**Computed band gap and maximum zone-centre phonon frequency without LO shift for a set of crystals that contain sulfur**

Using the unnamed code at the r2SCAN+D3(BJ) level, the band gap and maximum zone-centre phonon frequency without LO shift were computed for 9 crystals that contain sulfur, and the table below reports them.

```
crystal	structure	band gap (eV)	max. phonon at Γ, no LO shift (cm⁻¹)
BiS2	C2/m	1.34	498
GeS2	Ibam	2.22	457
AuBS2	I-42d	1.86	631
As2S3	C2/m	1.01	357
NbSn3S8	P-3m1	0.00	342
SiS2	CdI2 type	1.73	579
SiS2	P2_1/c	3.41	606
Ag2C2SN2O	Pm	2.30	2215
MoTeS	R3m	0.59	419
```

The two properties tend to move together: where the band gap is larger, the maximum zone-centre phonon frequency without LO shift is usually higher too. A counterexample appears with GeS2 and SiS2 (CdI2 type): with 2.22 eV against 1.73 eV, GeS2 has the larger band gap, and still its maximum zone-centre phonon frequency without LO shift is lower, at 457 cm⁻¹ compared with 579 cm⁻¹. The largest band gap in this set belongs to SiS2 (P2_1/c) (3.41 eV), and the smallest band gap belongs to NbSn3S8 (0.00 eV).